Table contents: static permittivity, volume per atom and electronic permittivity of 12 crystals that contain oxygen, from r2SCAN calculations performed with the unnamed code.

| crystal | structure | static relative permittivity | volume per atom (Å³) | electronic relative permittivity |
|---|---|---|---|---|
| LiCoO2 | R-3m | 13 | 7.9 | 6.03 |
| CaZnSi2O6 | C2/c | 9 | 11.1 | 3.06 |
| HfGeO4 | I4_1/amd | 14 | 11.6 | 3.99 |
| Sc2O3 | C2/m | 19 | 12.0 | 4.28 |
| SrAs2O6 | P-31m | 10 | 12.5 | 3.27 |
| LuYO3 | C2/m | 21 | 13.1 | 4.17 |
| CaSnO3 | R-3 | 10 | 13.4 | 3.58 |
| BaSnP2O8 | C2/m | 10 | 14.2 | 2.78 |
| SiO2 | C222_1 | 4 | 14.9 | 2.15 |
| ZrTi3N4O2 | Amm2 | 26 | 15.0 | 7.13 |
| ZrTiN2O | I4mm | 24 | 15.9 | 6.46 |
| KClO3 | R3m | 5 | 16.2 | 2.37 |

The volume per atom ranges from 7.9 Å³ for LiCoO2 to 16.2 Å³ for KClO3. No clear relation between volume per atom and electronic permittivity is apparent in this set. Volume per atom is almost the same for ZrTiN2O and KClO3 (15.9 Å³, 16.2 Å³), whereas their electronic permittivity values are 6.46 and 2.37.